The following table holds calculated values of the density, formation energy and volume per atom for 6 crystals that contain cadmium. The calculations were done with MACE-MPA-0+D3(BJ) in MACE. The mean atomic mass in the table was not calculated but follows from the formula of each crystal.

| crystal | density (g/cm³) | formation energy (eV/atom) | volume per atom (Å³) | mean atomic mass (u) |
|---|---|---|---|---|
| CaCdSn2O6 (R3) | 6.015 | -2.112 | 13.41 | 49 |
| ZnCdO2 (P6_3mc) | 6.113 | -1.315 | 14.25 | 52 |
| MgCd3O4 (Pm) | 5.768 | -1.548 | 15.31 | 53 |
| Zn3CdSe4 (P-43m) | 5.348 | -0.651 | 24.23 | 78 |
| Cd4HgTe5 (Cm) | 6.087 | -0.304 | 35.14 | 129 |
| Cd4HgTe5 (Imm2) | 6.087 | -0.304 | 35.15 | 129 |

Where the volume per atom is larger, the mean atomic mass is mostly higher too.